**Summary of elastic constant C33, shear modulus, Debye temperature and elastic constant C13 for crystals that contain aluminium**

Listed below are 13 crystals that contain aluminium together with their elastic constant C33, shear modulus, Debye temperature and elastic constant C13. Each value comes from a calculation with MACE-MPA-0 in MACE.

| crystal | C33 (GPa) | shear modulus (GPa) | elastic Debye temperature (K) | C13 (GPa) |
|---|---|---|---|---|
| Eu2ZnAl3 (R-3m) | 111 | 45 | 329.7 | 22 |
| Al2InSb3 (P3m1) | 88 | 22 | 225.8 | 27 |
| Al2SbAs (R3m) | 113 | 28 | 296.3 | 37 |
| LiAl3 (I4/mmm) | 94 | 26 | 451.0 | 44 |
| Al8AsP7 (R3) | 129 | 40 | 473.9 | 53 |
| Al2PN (R-3m) | 249 | 35 | 469.5 | 75 |
| Al9CuAgIr (P4mm) | 151 | 17 | 241.6 | 80 |
| Zn2AlGa3O8 (R-3m) | 304 | 77 | 564.4 | 99 |
| TiAlRu (I4mm) | 198 | 70 | 441.5 | 112 |
| Al2NiCuRu2 (P4mm) | 271 | 89 | 469.5 | 142 |
| TaAl3Rh2 (P4mm) | 239 | 60 | 355.5 | 148 |
| NbAl (P4/mmm) | 243 | 45 | 362.0 | 151 |
| Al3NiPtRu (P4mm) | 264 | 76 | 409.0 | 154 |

The elastic constant C13 and the elastic constant C33 mostly move in the same direction. A crystal with a higher elastic constant C13 usually also has a higher elastic constant C33. Compare NbAl and Zn2AlGa3O8: the elastic constant C13 is higher for NbAl (151 GPa as opposed to 99 GPa), yet the elastic constant C33 of NbAl is lower, at 243 GPa against 304 GPa. Splitting the table by whether the crystals contain ruthenium gives 3 crystals with a mean elastic constant C13 of 136 GPa, and a mean of 74 GPa for the rest.